**Table of electron affinity and minimum direct gap: single layers**

Calculations with RPBE in GPAW give the electron affinity and minimum direct gap of the 10 single layers collected in the table. Before these calculations, the structures were relaxed with PBE.

```
crystal    electron affinity (eV)  minimum direct gap (eV)
Zr2TeSeS2                     5.3                      0.3
Sb2Se3                        4.3                      0.9
SnSe2                         4.9                      1.2
Bi2Se3                        4.4                      1.3
ZrSeS                         5.1                      1.4
GaP                           3.9                      2.2
As2SeS2                       3.6                      2.2
InI                           2.4                      2.3
InBr                          2.3                      2.6
InCl                          2.1                      2.9
```

By and large, the electron affinity falls as the minimum direct gap rises in this table, so that a larger minimum direct gap usually means a smaller electron affinity. An exception is ZrSeS: its minimum direct gap is larger than that of Sb2Se3 (1.4 eV against 0.9 eV), yet its electron affinity is larger (5.1 eV against 4.3 eV). No crystal in the table exceeds InCl in minimum direct gap, which reaches 2.9 eV there, and none falls below Zr2TeSeS2, at 0.3 eV. Dividing the table into the 6 crystals that contain selenium and those that do not gives mean minimum direct gap values of 1.2 eV and 2.5 eV respectively.